# Lattice thermal conductivity at 300 K and elastic constant C12 in a set of crystals with the zinc-blende structure

The lattice thermal conductivity at 300 K and elastic constant C12 shown for the following 10 crystals with the zinc-blende structure were obtained by calculation, with PET-OMAD-S as the method and UPET 0.3.1 as the code.

| crystal | lattice thermal conductivity at 300 K (W/(m K)) | C12 (GPa) |
|---|---|---|
| BeTe | 89.32 | 40 |
| TiC | 76.88 | 141 |
| AlN | 309.65 | 150 |
| BN | 833.92 | 192 |
| HfC | 32.76 | 139 |
| AlAs | 63.84 | 51 |
| BeS | 203.89 | 63 |
| SiGe | 112.34 | 54 |
| GaSb | 28.18 | 37 |
| InSb | 13.87 | 38 |

Crystals with a higher lattice thermal conductivity at 300 K tend to have a higher elastic constant C12 as well. One exception is BeTe. Its lattice thermal conductivity at 300 K of 89.32 W/(m K) is higher than the 32.76 W/(m K) of HfC, but its elastic constant C12, 40 GPa, is lower than that of HfC, 139 GPa. At 192 GPa, the elastic constant C12 of BN is the highest in the set. At the other end is GaSb, with 37 GPa.